Below, 10 films that contain boron are listed together with their work function, density of states near the Fermi level, mean nearest-neighbour distance and surface energy. All values were obtained from calculations with PBEsol in VASP 6.6.1.

```
crystal,crystal structure,film,work function (eV),DOS within 0.2 eV of the Fermi level (states/eV per atom),mean nearest-neighbour distance (Å),surface energy (J/m²)
AlBSb2(11-20),R3m,6.0 Å,4.14,0.287,2.247,0.4
B3PN2(11-20),P3m1,4.1 Å,5.28,0.124,1.564,1.2
Li2Pt3B(001),P4_332,8.4 Å,4.50,0.339,2.244,1.7
Be2B(111),antifluorite,15.8 Å,4.19,0.321,1.945,2.1
CoB(010),Cmcm,7.1 Å,5.16,0.596,1.949,2.9
CoNiB2(100),Pmn2_1,4.5 Å,5.34,0.633,1.915,3.2
FeCoB2(010),Pmc2_1,11.7 Å,4.78,0.726,1.926,3.5
HfB2(11-20),P6/mmm,4.7 Å,4.31,0.378,1.989,3.8
WMoB2(100),I-4m2,7.8 Å,4.64,0.648,2.049,4.0
CoW2B2(100),Immm,6.3 Å,4.78,0.553,2.023,4.2
```

Among the crystals listed, CoNiB2(100) has the largest work function, at 5.34 eV, and AlBSb2(11-20) the smallest, at 4.14 eV. As a rule, crystals whose mean nearest-neighbour distance is larger have a smaller work function. The tendency is not followed by WMoB2(100) and Be2B(111). Although the mean nearest-neighbour distance of WMoB2(100) is larger (2.049 Å against 1.945 Å), its work function is larger than that of Be2B(111) (4.64 eV against 4.19 eV). Be2B(111) and CoB(010) have nearly the same mean nearest-neighbour distance (1.945 Å and 1.949 Å), but clearly different values of work function (4.19 eV and 5.16 eV).